### Crystals that contain sulfur and their calculated minimum optical phonon frequency and maximum zone-centre phonon frequency without LO shift

The table below lists the minimum optical phonon frequency and maximum zone-centre phonon frequency without LO shift of 15 crystals that contain sulfur, calculated with PBEsol in the unnamed plane-wave code. Only the mean atomic mass is taken directly from the formula rather than from the calculations.

| crystal | structure | min. optical phonon at Γ (cm⁻¹) | max. phonon at Γ, no LO shift (cm⁻¹) | mean atomic mass (u) |
|---|---|---|---|---|
| Be4SeS3 | P-43m | 177.1 | 658.2 | 26.40 |
| ZnBeS2 | I-42d | 112.3 | 568.6 | 34.63 |
| Ca3SiS | P3m1 | 69.8 | 330.1 | 36.08 |
| Cu3PS4 | I-42m | 73.3 | 458.5 | 43.73 |
| CaPdS2O | Cmcm | -104.3 | 514.6 | 45.32 |
| LiCdAgSiS4 | I-4 | 47.2 | 512.1 | 47.94 |
| NaInS2 | Pna2_1 | 47.8 | 339.9 | 50.48 |
| Cu6TeSeS4 | P3m1 | 26.1 | 337.4 | 59.67 |
| MgCd3S4 | I-42m | 58.7 | 338.6 | 61.22 |
| Zn3HgS4 | P-4m2 | 32.8 | 319.8 | 65.62 |
| Ge2TeS | Pm | 58.8 | 242.7 | 76.23 |
| Zn2Cd3Te3S2 | R3m | 21.4 | 307.6 | 91.49 |
| SnPb2S3 | Immm | -55.1 | 208.7 | 104.88 |
| Au4SO | P-43m | 33.4 | 540.6 | 139.32 |
| Hg6Te3SeS2 | P31m | 16.5 | 249.4 | 144.12 |

The mean atomic mass tends to be lower where the minimum optical phonon frequency is higher, although the trend is not strict. Not all crystals follow this pattern. The minimum optical phonon frequency is higher for Ge2TeS (58.8 cm⁻¹) than for CaPdS2O (-104.3 cm⁻¹), whereas the mean atomic mass of Ge2TeS (76.23 u) is higher than that of CaPdS2O (45.32 u). The minimum optical phonon frequency of Zn3HgS4 (32.8 cm⁻¹) is close to that of Au4SO (33.4 cm⁻¹), whereas the mean atomic mass is clearly different, 65.62 u against 139.32 u. The highest minimum optical phonon frequency in the table is that of Be4SeS3, at 177.1 cm⁻¹, whereas CaPdS2O, at -104.3 cm⁻¹, has the lowest. In the phonon frequencies listed in the table, negative values denote imaginary frequencies. An imaginary frequency indicates that the structure is not stable in this form.